### Computed density of states near the Fermi level, formation energy and volume per atom for a set of crystals of four elements

The table lists the calculated density of states near the Fermi level, formation energy and volume per atom of 14 crystals of four elements. All values were obtained with HSE06 in the unnamed code.

| crystal | structure | DOS within 0.2 eV of the Fermi level (states/eV per atom) | formation energy (eV/atom) | volume per atom (Å³) |
|---|---|---|---|---|
| HgPb2Te2Se | I4/mmm | 0.10 | -0.32 | 32.249 |
| CuGeAsSe | R3m | 0.03 | -0.23 | 21.927 |
| Nb4MoC2N3 | P-6m2 | 0.29 | -0.87 | 10.671 |
| ZrVW2N2 | Amm2 | 0.42 | -0.52 | 12.523 |
| TiNb2SiC4 | P3m1 | 0.34 | -0.06 | 12.761 |
| NiAuPdSn | P3m1 | 0.35 | -0.09 | 18.131 |
| NiAuPd4Sn2 | Pmmm | 0.29 | -0.48 | 15.808 |
| TiNb2MoN4 | P3m1 | 0.30 | -1.04 | 10.156 |
| HfTi2MoN4 | Pmm2 | 0.25 | -1.37 | 9.996 |
| Ni2Ir2SiGe | P4mm | 0.58 | -0.38 | 12.562 |
| CdAu2GeTe4 | I-42m | 0.02 | -0.20 | 31.598 |
| CuGeAsTe | R3m | 0.17 | -0.08 | 24.618 |
| Al3NiCuRu | Amm2 | 0.37 | -0.44 | 13.107 |
| TaNb4C2N3 | P-6m2 | 0.33 | -0.88 | 10.925 |

Of all entries, TiNb2SiC4 has the highest formation energy (-0.06 eV/atom) and HfTi2MoN4 the lowest formation energy (-1.37 eV/atom). As a tendency, the crystals with the higher formation energies also have the larger volumes per atom.

TiNb2SiC4 and HgPb2Te2Se depart from this tendency. The formation energy of TiNb2SiC4 is higher (-0.06 eV/atom against -0.32 eV/atom), but its volume per atom is smaller (12.761 Å³ against 32.249 Å³). Splitting the table gives 3 crystals that contain molybdenum, with a mean formation energy of -1.09 eV/atom. The other crystals average -0.33 eV/atom.